Entries: 7 point defects in crystals that contain phosphorus. For each, maximum atomic spin moment and maximum gap near the Fermi level as calculated with HSE06@PBE (GPAW 26.7.0). Crystal structures were relaxed with PBE+D3(BJ) before these calculations.

| crystal | crystal structure | defect | max. spin moment of an atom (μB) | max. gap near the Fermi level (eV) |
|---|---|---|---|---|
| Pd3P2S8 | P-3m1 | 11.1% In | 0.17 | 1.42 |
| AlPS4 | P222 | F-doped, cell of 24 atoms | 0.20 | 1.84 |
| PI3 | R-3 | F interstitial, cell of 33 atoms | 0.12 | 1.58 |
| SiPBr | Ima2 | Te-doped, cell of 30 atoms | 0.18 | 0.87 |
| SnP2O6 | R3 | 12.5% Si | 0.14 | 2.07 |
| GaBPN | P-6m2 | C-doped, cell of 36 atoms | 0.22 | 0.65 |
| AsPN2F4 | Cm | O-doped, cell of 24 atoms | 0.21 | 2.98 |

The largest maximum gap near the Fermi level belongs to O-doped AsPN2F4 (2.98 eV) and the smallest to C-doped GaBPN (0.65 eV). The table gives no clear link between maximum gap near the Fermi level and maximum atomic spin moment.